# Data brief: maximum atomic spin moment and maximum gap near the Fermi level of point defects in crystals that contain oxygen

Calculated values of maximum atomic spin moment and maximum gap near the Fermi level are given for 18 point defects in crystals that contain oxygen. The calculations used rSCAN in VASP 6.6.1. The geometries used were relaxed with r2SCAN in advance.

```json
[
  {"crystal": "CdSnO3", "crystal structure": "R32", "defect": "Ag-doped, cell of 30 atoms", "max. spin moment of an atom (μB)": 0.40, "max. gap near the Fermi level (eV)": 0.20},
  {"crystal": "TiVO3", "crystal structure": "R3c", "defect": "12.5% Pb", "max. spin moment of an atom (μB)": 2.35, "max. gap near the Fermi level (eV)": 0.25},
  {"crystal": "MnWO4", "crystal structure": "P2/c", "defect": "W vacancy, cell of 23 atoms", "max. spin moment of an atom (μB)": 3.77, "max. gap near the Fermi level (eV)": 0.34},
  {"crystal": "WSnO5", "crystal structure": "C2", "defect": "Bi-doped, cell of 28 atoms", "max. spin moment of an atom (μB)": 0.22, "max. gap near the Fermi level (eV)": 0.80},
  {"crystal": "InCuO2", "crystal structure": "R-3m", "defect": "Zn-doped, cell of 28 atoms", "max. spin moment of an atom (μB)": 0.14, "max. gap near the Fermi level (eV)": 0.81},
  {"crystal": "Sr2In2O5", "crystal structure": "Ima2", "defect": "P-doped, cell of 36 atoms", "max. spin moment of an atom (μB)": 0.37, "max. gap near the Fermi level (eV)": 0.92},
  {"crystal": "SnO2", "crystal structure": "P4_2/mnm", "defect": "Mo-doped, cell of 24 atoms", "max. spin moment of an atom (μB)": 1.67, "max. gap near the Fermi level (eV)": 0.99},
  {"crystal": "Fe2Se3O9", "crystal structure": "P6_3/m", "defect": "O interstitial, cell of 29 atoms", "max. spin moment of an atom (μB)": 4.11, "max. gap near the Fermi level (eV)": 1.12},
  {"crystal": "NbVMoO8", "crystal structure": "Cm", "defect": "6.25% F", "max. spin moment of an atom (μB)": 0.88, "max. gap near the Fermi level (eV)": 1.58},
  {"crystal": "MgO2", "crystal structure": "Pa-3", "defect": "Br-doped, cell of 48 atoms", "max. spin moment of an atom (μB)": 0.53, "max. gap near the Fermi level (eV)": 1.95},
  {"crystal": "NaHO", "crystal structure": "P2_1/m", "defect": "H vacancy, cell of 23 atoms", "max. spin moment of an atom (μB)": 0.72, "max. gap near the Fermi level (eV)": 2.32},
  {"crystal": "BaWO4", "crystal structure": "I4_1/a", "defect": "Cl-doped, cell of 24 atoms", "max. spin moment of an atom (μB)": 0.77, "max. gap near the Fermi level (eV)": 2.87},
  {"crystal": "Mg2Zr3O8", "crystal structure": "P6_3mc", "defect": "Mg-on-Zr antisite, cell of 26 atoms", "max. spin moment of an atom (μB)": 0.67, "max. gap near the Fermi level (eV)": 2.94},
  {"crystal": "Y2TaNbO8", "crystal structure": "C2", "defect": "Hf-doped, cell of 24 atoms", "max. spin moment of an atom (μB)": 0.73, "max. gap near the Fermi level (eV)": 3.28},
  {"crystal": "ZrHf3O8", "crystal structure": "Amm2", "defect": "Nb-doped, cell of 24 atoms", "max. spin moment of an atom (μB)": 0.77, "max. gap near the Fermi level (eV)": 3.32},
  {"crystal": "HfO2", "crystal structure": "I4_1/amd", "defect": "Hf vacancy, cell of 29 atoms", "max. spin moment of an atom (μB)": 0.62, "max. gap near the Fermi level (eV)": 3.74},
  {"crystal": "LaYO3", "crystal structure": "P3m1", "defect": "La vacancy, cell of 29 atoms", "max. spin moment of an atom (μB)": 0.26, "max. gap near the Fermi level (eV)": 4.43},
  {"crystal": "Al2SiO5", "crystal structure": "P-1", "defect": "Ga-doped, cell of 32 atoms", "max. spin moment of an atom (μB)": 0.41, "max. gap near the Fermi level (eV)": 5.69}
]
```

Of all the entries, the O interstitial in Fe2Se3O9 has the largest maximum atomic spin moment, at 4.11 μB. The smallest maximum atomic spin moment, 0.14 μB, is found for Zn-doped InCuO2. The maximum atomic spin moment does not follow the maximum gap near the Fermi level in any clear way here.